**Densities of states near the Fermi level of crystals of three elements**

Below you'll find the densities of states near the Fermi level of 8 crystals of three elements. Everything was calculated in SIESTA at the PBEsol level. Before any of this, the crystal structures were relaxed using LDA. The mean atomic mass follows directly from the chemical formula, so no calculation was needed for it.

| crystal | mean atomic mass (u) | DOS within 0.2 eV of the Fermi level (states/eV per atom) |
|---|---|---|
| NaMoC3 (cubic perovskite) | 31.0 | 0.7 |
| NbVO4 (I-4m2) | 34.6 | 0.6 |
| NaMoS3 (cubic perovskite) | 43.0 | 0.5 |
| NbAl6Mo (C2/m) | 43.8 | 0.4 |
| Ni3PtSi4 (R3) | 60.4 | 0.4 |
| Al3BSb4 (R3m) | 72.3 | 0.0 |
| TaMnGe4 (C2/m) | 87.7 | 0.4 |
| GaAuTe2 (P3m1) | 130.5 | 0.3 |

Of all the crystals listed, NaMoC3 comes out with the highest density of states near the Fermi level, 0.7 states/eV per atom, while Al3BSb4 has the lowest, 0.0 states/eV per atom. Mean atomic mass and density of states near the Fermi level mostly pull in opposite directions in this table. TaMnGe4 and Al3BSb4 don't follow the trend. The mean atomic mass of TaMnGe4 is 87.7 u, that of Al3BSb4 72.3 u, yet TaMnGe4 has the higher density of states near the Fermi level: 0.4 states/eV per atom against 0.0 states/eV per atom. If you split off the 3 crystals that contain molybdenum, their average density of states near the Fermi level is 0.5 states/eV per atom, compared with 0.3 states/eV per atom for the others.